**Crystals that contain boron: minimum direct gap and density**

The table lists minimum direct gap and density for 9 crystals that contain boron, calculated with PBEsol in VASP.

```
crystal,structure,minimum direct gap (eV),density (g/cm³)
Sc3InB2N6,C2,0.95,4.0
B3AsP2,Imm2,1.69,3.8
Sc2In2BN5,R3m,1.37,6.3
NaLiB2Cl8,Amm2,5.66,2.0
ScInB4N6,P3m1,0.17,4.7
GaB4N5,R3m,2.84,4.4
Al2B3N5,Cm,2.98,3.0
B3Sb2P,I-4m2,0.28,5.4
B5Sb3As2,Imm2,0.67,5.9
```

- By and large, the crystals with the higher density are those with the smaller minimum direct gap.
- Sc2In2BN5 and ScInB4N6 break the pattern. The density of Sc2In2BN5 is higher (6.3 g/cm³ against 4.7 g/cm³), but its minimum direct gap is larger (1.37 eV against 0.17 eV).
- Of all entries, Sc2In2BN5 has the highest density (6.3 g/cm³) and NaLiB2Cl8 the lowest (2.0 g/cm³).